## Crystals of space group P3m1 and their computed density of states near the Fermi level, density and mean nearest-neighbour distance

Here we have 12 crystals of space group P3m1. Their density of states near the Fermi level, density and mean nearest-neighbour distance were computed with LAK, using VASP 6.6.1.

\begin{tabular}{lrrr}
\hline
crystal & DOS within 0.2 eV of the Fermi level (states/eV per atom) & density (g/cm³) & mean nearest-neighbour distance (Å) \\
\hline
HfSi2C3 & 0.14 & 5.8 & 1.8446 \\
Si2C & 0.12 & 2.9 & 1.9669 \\
TaNbN2 & 0.21 & 9.4 & 1.9745 \\
Ta2NbSiC4 & 0.23 & 8.2 & 2.0149 \\
NbWCN & 0.44 & 11.4 & 2.1858 \\
Si4GeC & 0.03 & 3.1 & 2.1947 \\
Ge5C & 0.08 & 5.1 & 2.2656 \\
Zr2HfCN2 & 0.28 & 8.9 & 2.3001 \\
Si2Pb & 0.04 & 5.4 & 2.5302 \\
Ge2Pb3C & 0.23 & 7.2 & 2.5877 \\
SiGe2Pb3 & 0.13 & 6.5 & 2.7877 \\
SiPb3 & 0.34 & 7.0 & 2.8464 \\
\hline
\end{tabular}

If you compare crystals two at a time, the one with the higher density of states near the Fermi level mostly also has the higher density. The tendency does not hold for SiPb3 and TaNbN2. The density of states near the Fermi level is 0.34 states/eV per atom for SiPb3 and 0.21 states/eV per atom for TaNbN2, while the density is 7.0 g/cm³ and 9.4 g/cm³ respectively, so the density of SiPb3 is lower. The highest density of states near the Fermi level in the table belongs to NbWCN (0.44 states/eV per atom), the lowest to Si4GeC (0.03 states/eV per atom).